**Crystals that contain antimony: density and mean nearest-neighbour distance**

The following table gives the density and mean nearest-neighbour distance of 11 crystals that contain antimony, as calculated with PBEsol in VASP. The column for the mean atomic mass was determined by the formula of each compound, not by the calculations.

| crystal | structure | density (g/cm³) | mean atomic mass (u) | mean nearest-neighbour distance (Å) |
|---|---|---|---|---|
| Al2InBSbP3 | Pmm2 | 3.9 | 49.28 | 2.23 |
| Al2In2SbAs2P | Amm2 | 4.6 | 73.27 | 2.50 |
| In4Sb2AsP | Pm | 5.5 | 101.09 | 2.64 |
| GaSbP2 | Pmmn | 5.6 | 63.36 | 2.60 |
| Ga3In2Sb3As2 | Cm | 5.6 | 95.39 | 2.58 |
| Ba2AgSb | Heusler | 6.1 | 126.07 | 3.55 |
| InB4Sb5 | R3m | 6.1 | 76.69 | 2.33 |
| GeSb2Te2Se2 | R3m | 6.5 | 104.18 | 2.86 |
| InSb | Immm | 7.4 | 118.29 | 3.01 |
| Lu2NiPtSb2 | R3m | 11.2 | 141.21 | 2.69 |
| Au5Sb | R32 | 16.9 | 184.44 | 2.90 |

Crystals with a larger mean nearest-neighbour distance generally also had a higher mean atomic mass. This did not hold for GaSbP2 and InB4Sb5. The mean nearest-neighbour distance of GaSbP2, 2.60 Å, exceeded that of InB4Sb5, 2.33 Å, but the mean atomic mass of GaSbP2 was lower, at 63.36 u against 76.69 u. For GeSb2Te2Se2 and Au5Sb, the mean nearest-neighbour distance nearly coincided (2.86 Å against 2.90 Å), but the mean atomic mass did not (104.18 u against 184.44 u).